**Crystals of space group Pmn2_1 compared by mean nearest-neighbour distance, maximum zone-centre phonon frequency without LO shift and minimum direct gap**

Collected below are 6 crystals of space group Pmn2_1 and their mean nearest-neighbour distance, maximum zone-centre phonon frequency without LO shift and minimum direct gap, each value the result of a PBE calculation in VASP 6.6.1.

```
crystal  mean nearest-neighbour distance (Å)  max. phonon at Γ, no LO shift (cm⁻¹)  minimum direct gap (eV)
Li3PO4                                  1.70                               1006.24                     6.02
Zn2SeS                                  2.39                                298.99                     1.42
Si3Sn                                   2.42                                470.66                     0.23
CdZnS2                                  2.41                                306.14                     1.39
YHO2                                    1.48                               2935.41                     4.98
WSnO5                                   1.90                                948.29                     1.27
```

Looking at mean nearest-neighbour distance alone, Si3Sn leads with 2.42 Å, and YHO2 trails with 1.48 Å. As a rule, the maximum zone-centre phonon frequency without LO shift falls as the mean nearest-neighbour distance rises in this table. Not every pair fits. With a mean nearest-neighbour distance of 2.42 Å, Si3Sn is ahead of Zn2SeS at 2.39 Å, but its maximum zone-centre phonon frequency without LO shift of 470.66 cm⁻¹ is higher than the 298.99 cm⁻¹ of Zn2SeS.